We calculated gap between filled and empty levels, maximum shift of a host atom and outward shift of the neighbours for 13 point defects in crystals that contain sulfur with GFN1-xTB, using tblite. The table gives the results.

\begin{tabular}{lrrrrr}
\hline
crystal & crystal structure & defect & gap between filled and empty levels (eV) & max. shift of a host atom (Å) & mean outward shift of neighbours (Å) \\
\hline
W2SeS3 & – & Se-on-S antisite (site 2 of 3), sheet, cell of 36 atoms & 2.153 & 0.04 & 0.0 \\
W4MoSe5S5 & Cm & S-on-Se antisite (site 4 of 5), cell of 30 atoms & 1.464 & 0.04 & 0.0 \\
Pt3Se5S & – & Pt-on-Se antisite (site 3 of 5), sheet, cell of 27 atoms & 1.113 & 0.03 & 0.0 \\
W3MoS8 & P-6m2 & Mo-on-W antisite (site 1 of 2), cell of 48 atoms & 0.925 & 0.03 & 0.0 \\
W3SeS5 & – & W vacancy (next to 5 S and 1 Se), sheet, cell of 26 atoms & 0.341 & 0.08 & 0.0 \\
W4SeS7 & Cm & S vacancy (site 3 of 7), cell of 23 atoms & 0.239 & 0.07 & -0.1 \\
WMoS4 & P-6m2 & W vacancy, +2\% biaxial strain in the (0001) plane, cell of 23 atoms & 0.110 & 0.10 & 0.0 \\
W2Mo2SeS7 & Cm & S vacancy (site 4 of 7), cell of 23 atoms & 0.088 & 0.08 & -0.1 \\
W3MoSe7S & P3m1 & W vacancy (site 3 of 3), cell of 35 atoms & 0.000 & 0.13 & 0.0 \\
TiSeS & – & Se vacancy, sheet, cell of 35 atoms & 0.000 & 0.38 & 0.4 \\
TiS2 & Fd-3m & S vacancy, cell of 23 atoms & 0.000 & 0.39 & 0.4 \\
PtS & P4\_2/mmc & S vacancy, −0.75\% biaxial strain in the (001) plane, cell of 31 atoms & 0.000 & 0.65 & -0.6 \\
WMoSe2S2 & P-6m2 & Mo vacancy, −1.5\% biaxial strain in the (0001) plane, cell of 23 atoms & 0.000 & 0.23 & -0.2 \\
\hline
\end{tabular}

In most cases, the gap between filled and empty levels decreases as the maximum shift of a host atom increases. The Se-on-S antisite in W2SeS3 departs from this. Its maximum shift of a host atom is larger than that of the Pt-on-Se antisite in Pt3Se5S (0.04 Å against 0.03 Å), yet its gap between filled and empty levels is larger (2.153 eV against 1.113 eV).